Calculated Debye temperature and minimum optical phonon frequency of crystals that contain arsenic

All values in the table are calculated. They cover the Debye temperature and minimum optical phonon frequency of 9 crystals that contain arsenic and come from PET-OMat-S+D3(BJ) runs in UPET 0.3.1.

```
crystal         structure  elastic Debye temperature (K)  min. optical phonon at Γ (cm⁻¹)
Sc4CdAs4S             R3m                          115.4                            12.89
In4As3P               R3m                          244.8                            34.39
Ga2In4As3P3            Cm                          283.6                            39.43
NbRuAs       half-Heusler                          353.7                           201.26
Al2AsP                 Cm                          442.3                            69.83
In5As3N2               C2                          268.7                            60.29
Sr3AsCl3            Pm-3m                          271.6                            57.48
MgGeAs2            Pna2_1                          279.1                            47.45
Ga5AsP4               I-4                          398.0                           101.47
```

NbRuAs has the highest minimum optical phonon frequency in the table (201.26 cm⁻¹), and Sc4CdAs4S the lowest minimum optical phonon frequency (12.89 cm⁻¹). In most cases a crystal with a higher minimum optical phonon frequency also has a higher Debye temperature. One exception is In5As3N2, whose minimum optical phonon frequency of 60.29 cm⁻¹ is higher than the 39.43 cm⁻¹ of Ga2In4As3P3, whilst its Debye temperature, 268.7 K, is lower than 283.6 K. NbRuAs and Al2AsP are a further exception: NbRuAs has the higher minimum optical phonon frequency (201.26 cm⁻¹ against 69.83 cm⁻¹), yet its Debye temperature is lower (353.7 K against 442.3 K).